Calculated distance to the site's neighbours and change in volume per atom of point defects in crystals that contain tellurium

For each of 18 point defects in crystals that contain tellurium, the distance to the site's neighbours and change in volume per atom given in the table were obtained from PBE+D3(BJ) calculations carried out with GPAW.

| crystal | crystal structure | defect | mean distance to neighbours (Å) | change in volume (%) |
|---|---|---|---|---|
| BiSbTe2Se | Pm | 12.5% P | 2.69 | -3.7 |
| TaTeS | P-6m2 | 12.5% N | 2.04 | -1.4 |
| GaIn3Te2Se2 | P3m1 | 25% I | 3.11 | -1.0 |
| ZrHf2Te2Se4 | C2/m | 25% Sb | 2.91 | -0.9 |
| Ga4Te3S | P3m1 | Fe-doped, −2% biaxial strain in the (0001) plane, cell of 32 atoms | 2.52 | -0.8 |
| ZrTe2 | CdI2 type | 25% Ta, +1.5% biaxial strain in the (0001) plane | 2.83 | -0.6 |
| In2Te5 | Cmc2_1 | 12.5% Sn | 2.98 | -0.5 |
| Ga6In2Te3Se5 | P3m1 | 16.7% Sn | 2.93 | -0.4 |
| Mo4Te3Se2S3 | P3m1 | 16.7% Sb | 2.71 | -0.1 |
| Al2Ga6TeSe7 | P3m1 | 25% Si | 2.41 | -0.1 |
| ZrHfTeSeS2 | Pm | Cl-doped, cell of 24 atoms | 2.68 | 0.0 |
| Ga3InTe4 | P3m1 | 25% Cl | 2.59 | 0.0 |
| BiSb3Te4S2 | Cm | Pb-doped, cell of 30 atoms | 2.94 | 0.6 |
| GaInTe2 | P-6m2 | 25% Pb | 3.05 | 0.6 |
| Ga2In2TeSe3 | P3m1 | Sb-doped, cell of 32 atoms | 2.77 | 0.6 |
| WMoTeS3 | P3m1 | Br-doped, cell of 24 atoms | 2.65 | 1.5 |
| Pt2TeSe2S | Pm | 12.5% Bi | 2.73 | 1.9 |
| TaNbTe2Se2 | P-6m2 | 25% In | 2.76 | 2.6 |

- The largest distance to the site's neighbours in the table belongs to GaIn3Te2Se2 with 25% I, with 3.11 Å. At the other end of the range lies TaTeS with 12.5% N, with 2.04 Å.
- For the crystals listed, distance to the site's neighbours and change in volume per atom appear to be unrelated, at least in any clear way.
- BiSbTe2Se with 12.5% P and Br-doped WMoTeS3 have nearly the same distance to the site's neighbours (2.69 Å and 2.65 Å), yet their change in volume per atom values differ clearly, at -3.7 % against 1.5 %.
- Crystals that contain indium, 6 in number, show a mean distance to the site's neighbours of 2.90 Å, while the others show 2.66 Å.